# Zinc vacancies and their computed maximum shift of a host atom and outward shift of the neighbours

For 14 zinc vacancies, we calculated maximum shift of a host atom and outward shift of the neighbours with PET-OMat-S as implemented in UPET 0.3.1, and the results are collected below.

| crystal | crystal structure | defect | max. shift of a host atom (Å) | mean outward shift of neighbours (Å) |
|---|---|---|---|---|
| ZnSnN2 | R3m | Zn vacancy, cell of 27 atoms | 0.306 | 0.26 |
| Zn7TeSe2S4 | R3m | Zn vacancy (site 4 of 7), cell of 41 atoms | 0.293 | -0.26 |
| MgZn5O6 | Cm | Zn vacancy (site 5 of 5), cell of 35 atoms | 0.263 | 0.21 |
| Zn4SiSnO8 | I-4 | Zn vacancy, cell of 27 atoms | 0.213 | 0.11 |
| MgZn4Te5 | R3m | Zn vacancy (site 3 of 4), cell of 29 atoms | 0.206 | -0.09 |
| Zn2GeSnN4 | Pc | Zn vacancy (site 2 of 2), cell of 31 atoms | 0.190 | 0.15 |
| MgZn5Se6 | Pmm2 | Zn vacancy (site 2 of 3), cell of 23 atoms | 0.177 | -0.07 |
| ZnTe | I-4m2 | Zn vacancy, −1% biaxial strain in the (001) plane, cell of 31 atoms | 0.172 | -0.17 |
| Zn2Al3GaO8 | R-3m | Zn vacancy, cell of 27 atoms | 0.105 | 0.09 |
| HfZn2 | cubic Laves | Zn vacancy, cell of 23 atoms | 0.096 | -0.09 |
| Mg3ZnO4 | R-3m | Zn vacancy, cell of 31 atoms | 0.096 | 0.08 |
| Zn3SeS2 | P3m1 | Zn vacancy (next to 4 S), cell of 23 atoms | 0.084 | 0.00 |
| ZnBe3O4 | I-42m | Zn vacancy, +0.5% biaxial strain in the (001) plane, cell of 39 atoms | 0.057 | 0.01 |
| ZnS | zinc blende | Zn vacancy, cell of 31 atoms | 0.037 | -0.03 |

Sorting the table by outward shift of the neighbours does not bring the maximum shift of a host atom into any clear order. The outward shift of the neighbours runs from -0.26 Å for the Zn vacancy in Zn7TeSe2S4 up to 0.26 Å for the Zn vacancy in ZnSnN2.